**Table of defect formation energy and outward shift of the neighbours for niobium vacancies**

The table lists the calculated defect formation energy and outward shift of the neighbours of 11 niobium vacancies, obtained with LDA in the unnamed plane-wave code.

| crystal | crystal structure | defect | defect formation energy (eV) | mean outward shift of neighbours (Å) |
|---|---|---|---|---|
| Ti2NbN3 | C2/m | Nb vacancy, cell of 23 atoms | 2.22 | 0.024 |
| Hf3TaNb2N6 | P3m1 | Nb vacancy (site 2 of 2), cell of 47 atoms | 2.43 | 0.060 |
| Nb2CN | R-3m | Nb vacancy, cell of 27 atoms | 3.01 | 0.044 |
| TaNbN2 | Imm2 | Nb vacancy, cell of 31 atoms | 4.00 | 0.098 |
| Nb2MoN3 | Cmcm | Nb vacancy, cell of 35 atoms | 1.21 | 0.090 |
| Nb4P3C | P3m1 | Nb vacancy (site 7 of 8), cell of 47 atoms | 1.83 | -0.228 |
| TiTaNbC3 | Cm | Nb vacancy, +0.75% biaxial strain in the (10-10) plane, cell of 23 atoms | 6.13 | 0.042 |
| Nb2PtIrMo4 | Pm | Nb vacancy (site 1 of 2), cell of 31 atoms | 3.04 | -0.058 |
| Ta2Nb4C3 | Cm | Nb vacancy (site 4 of 4), cell of 26 atoms | 5.14 | 0.086 |
| Zr2NbMoN4 | Pmm2 | Nb vacancy, cell of 31 atoms | 1.38 | 0.115 |
| TaNbTe2S2 | P-6m2 | Nb vacancy, cell of 23 atoms | 1.93 | -0.034 |

For these crystals, defect formation energy and outward shift of the neighbours are not clearly related. Among these crystals, the Nb vacancy in Zr2NbMoN4 has the largest outward shift of the neighbours, at 0.115 Å, and the Nb vacancy in Nb4P3C the smallest outward shift of the neighbours, at -0.228 Å. Crystals that contain nitrogen (6 in the table) average 0.072 Å in outward shift of the neighbours, the others -0.038 Å.